**Results for arsenic-doped crystals: distance to the site's neighbours and substitution energy**

Calculations were carried out with VASP 6.6.1 at the PBEsol level for 17 arsenic-doped crystals. The distance to the site's neighbours and substitution energy obtained are listed below.

| crystal | crystal structure | defect | mean distance to neighbours (Å) | substitution energy (eV) |
|---|---|---|---|---|
| PtP2 | Pa-3 | As-doped, cell of 48 atoms | 2.4046 | 0.5 |
| ZrHfN2 | P4/mmm | As-doped, cell of 32 atoms | 2.4712 | 5.3 |
| Be3CdSeS3 | P3m1 | As-doped, cell of 32 atoms | 2.1915 | 2.3 |
| TiSiC2 | P3m1 | As-doped, cell of 48 atoms | 2.3447 | 2.0 |
| HfPN3 | Amm2 | As-doped, cell of 30 atoms | 1.8219 | 2.5 |
| Be5SO4 | R3m | As-doped, cell of 40 atoms | 2.0813 | 2.6 |
| BaNa2S2 | P-3m1 | As-doped, cell of 30 atoms | 3.0739 | 3.3 |
| CdPt3 | Cu3Au type | As-doped, cell of 32 atoms | 2.7877 | 0.2 |
| ZrRuP | P-62m | As-doped, cell of 27 atoms | 2.6767 | 0.8 |
| TiSi2 | Cmcm | As-doped, cell of 30 atoms | 2.7886 | 0.6 |
| MgCo2S4 | spinel | As-doped, cell of 28 atoms | 2.3865 | 1.5 |
| ZrHf5N6 | P2/m | As-doped, cell of 24 atoms | 2.4771 | 5.3 |
| PbSnS2 | Pmmm | As-doped, cell of 24 atoms | 2.8882 | 1.1 |
| CdPbTeSe | R3m | As-doped, +3% biaxial strain in the (0001) plane, cell of 28 atoms | 2.8870 | 1.1 |
| Zr2Si | I4/mcm | As-doped, cell of 24 atoms | 2.7890 | -0.6 |
| ZnGeP2 | I-42d | As-doped, cell of 32 atoms | 2.4162 | 0.2 |
| MgSe | rock salt | As-doped, cell of 32 atoms | 2.6996 | 2.6 |

- Of all entries, As-doped BaNa2S2 has the largest distance to the site's neighbours and As-doped HfPN3 the smallest, with 3.0739 Å and 1.8219 Å respectively.
- The substitution energy and the distance to the site's neighbours appear to be unrelated within this set.
- Averaged over the 3 crystals that contain hafnium, the distance to the site's neighbours is 2.2567 Å. For the remaining crystals, the average is 2.6011 Å.

Neutral defects are considered, with energies referred to exchange of atoms with the pure elements.